Crystals that contain indium: mean nearest-neighbour distance, density and minimum direct gap

For 20 crystals that contain indium I ran r2SCAN calculations in the unnamed code to get the mean nearest-neighbour distance, density and minimum direct gap. The values are in the table. Unlike the other columns, the mean atomic mass is not computed but read off the formula.

| crystal | structure | mean nearest-neighbour distance (Å) | density (g/cm³) | mean atomic mass (u) | minimum direct gap (eV) |
|---|---|---|---|---|---|
| Al5InP6 | Cm | 2.378 | 2.825 | 36.30 | 1.885 |
| YInF6 | P4/mmm | 2.099 | 3.441 | 39.71 | 5.843 |
| ScInTeS2 | Imm2 | 2.527 | 3.590 | 70.30 | 2.027 |
| Al3InN4 | Amm2 | 1.918 | 4.493 | 31.47 | 2.424 |
| In2S3 | P-3m1 | 2.580 | 4.583 | 65.16 | 1.538 |
| Sc2AlInO6 | P-6m2 | 1.998 | 4.654 | 32.77 | 3.278 |
| Al2Ga2InAs5 | Imm2 | 2.478 | 4.750 | 68.28 | 1.178 |
| AlInSbAs | Pmm2 | 2.590 | 4.891 | 84.62 | 0.573 |
| In2Si2O7 | C2/m | 1.715 | 5.010 | 36.16 | 3.625 |
| Al2In3Sb5 | R3m | 2.745 | 5.094 | 100.72 | 0.591 |
| Sc4InN5 | C2/m | 2.225 | 5.207 | 36.47 | 1.669 |
| YSc4InN6 | Cm | 2.253 | 5.324 | 38.97 | 1.330 |
| GaIn2As3 | I-4m2 | 2.561 | 5.472 | 87.35 | 0.198 |
| NaInRe2O8 | I-4 | 1.889 | 5.606 | 53.19 | 2.114 |
| AlGaInN3 | P3m1 | 1.948 | 5.659 | 42.26 | 1.221 |
| InPbAsSe | R3m | 2.733 | 5.860 | 118.98 | 0.997 |
| InBN2 | R3m | 1.703 | 6.045 | 38.41 | 1.165 |
| Sc2GaIn2N5 | C2/m | 2.207 | 6.620 | 45.93 | 1.996 |
| InAgSnO4 | Pmc2_1 | 2.093 | 7.303 | 57.91 | 0.522 |
| GaInN2 | R-3m | 2.190 | 8.034 | 53.14 | 1.196 |

I see a tendency for the mean atomic mass to be higher where the mean nearest-neighbour distance is larger. One exception is Al5InP6: its mean nearest-neighbour distance is larger than that of NaInRe2O8 (2.378 Å against 1.889 Å), yet its mean atomic mass is lower (36.30 u against 53.19 u). Of all rows, Al2In3Sb5 shows the largest mean nearest-neighbour distance, at 2.745 Å. The smallest mean nearest-neighbour distance belongs to InBN2, at 1.703 Å.